Results for crystals that contain oxygen: volume per atom and density

The values below were calculated, not measured. They cover volume per atom and density for 8 crystals that contain oxygen and were obtained with PBE in VASP. The mean atomic mass was not calculated but followed from the formula.

```json
[
  {"crystal": "Hg2O", "structure": "Pmmm", "volume per atom (Å³)": 18.35, "mean atomic mass (u)": 139.06, "density (g/cm³)": 12.58},
  {"crystal": "Fe2PbO", "structure": "P4/nmm", "volume per atom (Å³)": 15.15, "mean atomic mass (u)": 83.72, "density (g/cm³)": 9.18},
  {"crystal": "FePb2O4", "structure": "spinel", "volume per atom (Å³)": 15.76, "mean atomic mass (u)": 76.32, "density (g/cm³)": 8.04},
  {"crystal": "TaAlO3", "structure": "F-43m", "volume per atom (Å³)": 11.43, "mean atomic mass (u)": 51.19, "density (g/cm³)": 7.44},
  {"crystal": "BiO5", "structure": "I222", "volume per atom (Å³)": 12.99, "mean atomic mass (u)": 48.16, "density (g/cm³)": 6.16},
  {"crystal": "Zn5O", "structure": "P4/mmm", "volume per atom (Å³)": 17.67, "mean atomic mass (u)": 57.15, "density (g/cm³)": 5.37},
  {"crystal": "Ga3O2", "structure": "Fmm2", "volume per atom (Å³)": 16.17, "mean atomic mass (u)": 48.23, "density (g/cm³)": 4.95},
  {"crystal": "MnO", "structure": "Pmmm", "volume per atom (Å³)": 13.08, "mean atomic mass (u)": 35.47, "density (g/cm³)": 4.50}
]
```

The density ranged from 4.50 g/cm³ for MnO to 12.58 g/cm³ for Hg2O. A tendency showed between density and mean atomic mass: the two mostly rose together.

The comparison of TaAlO3 with Zn5O ran the other way. With 7.44 g/cm³ against 5.37 g/cm³, TaAlO3 had the higher density, yet its mean atomic mass of 51.19 u was lower than the 57.15 u of Zn5O. Volume per atom explains why Zn5O was less dense than TaAlO3 even with heavier atoms. Each atom of Zn5O occupied 17.67 Å³, each atom of TaAlO3 only 11.43 Å³, and density is the mean atomic mass divided by the volume per atom.